# Calculated density of states near the Fermi level and maximum atomic spin moment of point defects in crystals that contain selenium

The table below lists density of states near the Fermi level and maximum atomic spin moment for 11 point defects in crystals that contain selenium. All values were calculated at the PBE level with VASP 6.6.1.

| crystal | crystal structure | defect | DOS within 0.4 eV of the Fermi level (states/eV per atom) | max. spin moment of an atom (μB) |
|---|---|---|---|---|
| TaWSe4 | – | V-doped, sheet, cell of 36 atoms | 0.5 | 0.7 |
| NaSc2AgTe2Se2 | P4/mmm | Ni-doped, cell of 32 atoms | 0.3 | 0.8 |
| CoSe2 | Pa-3 | 6.25% Te | 0.6 | 0.9 |
| Co3Cu3Se2S4 | P3m1 | Zn-doped, cell of 36 atoms | 0.7 | 0.9 |
| Fe2TeSe | P-6m2 | As-doped, cell of 32 atoms | 1.1 | 2.4 |
| MnNi6Se8 | Fm-3m | Se vacancy (6-fold site), cell of 29 atoms | 0.8 | 2.9 |
| Cr2Se3 | R-3 | Se interstitial, cell of 31 atoms | 0.3 | 3.1 |
| Ga2FeSe4 | P-42m | Se vacancy, cell of 27 atoms | 0.4 | 3.3 |
| MnNiTeSe | P3m1 | 16.7% P | 0.6 | 3.6 |
| FeCuSeO | P3m1 | 25% Cl | 0.7 | 3.6 |
| Mn2ZnSe4 | I4_1/amd | Cu-doped, cell of 28 atoms | 0.5 | 3.7 |

Within this set, the maximum atomic spin moment does not follow the density of states near the Fermi level in any evident way.